Films that contain oxygen: density of states near the Fermi level and maximum atomic spin moment

The table below lists the density of states near the Fermi level and maximum atomic spin moment of 9 films that contain oxygen. All values were calculated with PBEsol in SIESTA.

```
crystal        crystal structure                    film  DOS within 0.2 eV of the Fermi level (states/eV per atom)  max. spin moment of an atom (μB)
VO2(100)                P4_2/mnm                   4.5 Å                                                       0.38                              1.02
CrO2(100)                      –   9 Å, O at the surface                                                       0.36                              2.14
Mn2FeO3(110)                   –  9 Å, Fe at the surface                                                       0.73                              4.19
MnO(110)                       –  9 Å, Mn at the surface                                                       0.57                              4.65
Sr3Fe2O5(010)               Immm                   7.6 Å                                                       0.46                              3.29
VGeO4(100)                  Cmmm                  12.7 Å                                                       0.25                              0.94
Mn2CdO3(110)                   –  9 Å, Cd at the surface                                                       0.50                              4.22
MoO2(001)               P4_2/mnm                   4.7 Å                                                       0.32                              0.00
Cr2SeO3(100)                   –  9 Å, Se at the surface                                                       0.40                              2.34
```

As a rough rule in this set, the larger the maximum atomic spin moment, the higher the density of states near the Fermi level, with some pairs breaking the pattern. CrO2(100) runs against this trend. Its maximum atomic spin moment is larger than that of VO2(100) (2.14 μB against 1.02 μB), yet its density of states near the Fermi level is lower (0.36 states/eV per atom against 0.38 states/eV per atom). The 3 crystals that contain manganese have a mean maximum atomic spin moment of 4.35 μB. The others average 1.62 μB.